### Crystals of space group C2/m that contain platinum, calculated density of states near the Fermi level and maximum atomic spin moment

In the table below, 8 crystals of space group C2/m that contain platinum are listed together with their density of states near the Fermi level and maximum atomic spin moment, which were calculated with PBEsol using FLEUR MaX-R8.1. All calculations were performed on structures previously relaxed with PBE.

```
crystal,DOS within 0.2 eV of the Fermi level (states/eV per atom),max. spin moment of an atom (μB)
Fe3CoPt4,0.7,3.1
Fe4Co2NiPt,0.9,2.7
CoPt,1.0,2.0
Fe4NiPtIr2,1.1,2.6
Fe3Ni5Pt2,1.1,2.8
MnNi2Pt,1.2,3.4
CoNi2Pt,1.3,1.8
FeNi2Pt,1.3,2.8
```

The density of states near the Fermi level and the maximum atomic spin moment do not appear to be related in any clear way here. The mean density of states near the Fermi level is 1.0 states/eV per atom among the 4 crystals that contain cobalt and 1.2 states/eV per atom among those that do not.